**Density and volume per atom for a set of crystals of space group P4/mmm**

For 12 crystals of space group P4/mmm, we collect here the density and volume per atom as obtained from PBE calculations carried out in the unnamed plane-wave code. The mean atomic mass simply reflects the formula of each crystal and is not a calculated result.

```
crystal,density (g/cm³),mean atomic mass (u),volume per atom (Å³)
Hg2S,4.7,144.4,50.7
NbIr,14.7,142.6,16.1
Al6NiPt5,11.4,99.7,14.5
ZrPd3Ge2,9.2,92.6,16.7
Ga4SeS,4.1,65.0,26.3
Ni5Cu,8.9,59.5,11.0
Ca3Ge,2.4,48.2,32.8
GeCl3,2.8,44.7,26.4
Ti5Si,3.9,44.6,19.1
Mg5CdS6,3.2,35.5,18.4
MgSiN,3.1,22.1,12.0
Li,0.6,6.9,20.2
```

In terms of density, the table spans from Li, at 0.6 g/cm³, up to NbIr, at 14.7 g/cm³. In most cases, a crystal with a higher mean atomic mass than another also has a higher density. Not every pair follows this pattern. Although Ca3Ge has a higher mean atomic mass than Mg5CdS6, 48.2 u versus 35.5 u, its density of 2.4 g/cm³ is lower than that of Mg5CdS6, which is 3.2 g/cm³. The atoms of Ca3Ge take up more room than those of Mg5CdS6, at 32.8 Å³ against 18.4 Å³ per atom. Because density is mean atomic mass over volume per atom, this is why Ca3Ge is less dense even though its atoms are heavier. A similar mean atomic mass does not guarantee a similar density. For Hg2S and NbIr, the mean atomic masses are 144.4 u and 142.6 u, while the densities are 4.7 g/cm³ and 14.7 g/cm³.